### Crystals that contain barium: computed mean nearest-neighbour distance and bulk modulus

The table lists 9 crystals that contain barium. For each, it gives the mean nearest-neighbour distance and bulk modulus. The values were calculated with PBEsol in GPAW 26.7.0.

```
crystal                    mean nearest-neighbour distance (Å)  bulk modulus (GPa)
BaTeO4 (I4_1/a)                                           1.98               62.18
BaCdF4 (R-3m)                                             2.38               79.05
BaAg2S2 (P-3m1)                                           2.71               62.28
BaSrAlGa3 (P3m1)                                          2.86               42.30
Ba3Si2 (P4_32_12)                                         2.99               33.64
BaSrPb4 (P2/m)                                            3.17               33.88
Ba4GeBr4 (P-43m)                                          3.21               21.62
CsBaI3 (cubic perovskite)                                 3.60               12.77
CsBa3 (Fm-3m)                                             4.39                6.33
```

The bulk modulus ranged from 6.33 GPa for CsBa3 to 79.05 GPa for BaCdF4. Bulk modulus and mean nearest-neighbour distance tended to move in opposite directions. A higher bulk modulus usually came with a smaller mean nearest-neighbour distance. Compare BaCdF4 with BaTeO4. The bulk modulus of BaCdF4 was 79.05 GPa, that of BaTeO4 was 62.18 GPa. The mean nearest-neighbour distance came to 2.38 Å and 1.98 Å. So the mean nearest-neighbour distance of BaCdF4 was larger, against the tendency.